## Calculated band gaps for crystals that contain potassium

I ran 13 crystals that contain potassium through VASP 6.6.1 at the r2SCAN level. The table gives their band gaps. All crystal structures come from an earlier relaxation with PBE. The mean atomic mass only depends on the formula. It isn't one of the calculated values.

| crystal | structure | mean atomic mass (u) | band gap (eV) |
|---|---|---|---|
| K4CdP2 | R-3m | 47.25 | 1.115 |
| CsKTeCl6 | F-43m | 56.92 | 2.893 |
| K5I2N | P4/mmm | 57.91 | 0.000 |
| KScFe2O4 | P4/mmm | 32.47 | 0.000 |
| KHf2TiO6 | Fm-3m | 53.99 | 0.000 |
| KLaZr2O6 | Pmm2 | 45.64 | 3.805 |
| KLiZrN2 | P-4m2 | 33.06 | 2.292 |
| KLiNb2O6 | R32 | 32.78 | 2.258 |
| KLaAl2Ge2 | Pmm2 | 62.87 | 0.000 |
| KTeSeO6 | Imma | 37.96 | 0.000 |
| KNaBi2O6 | R3 | 57.60 | 1.416 |
| CsKINO8 | I-4m2 | 36.74 | 0.000 |
| KAg2AsO4 | I-42m | 49.22 | 0.566 |

Sorting by band gap doesn't put the mean atomic masses in any clear order.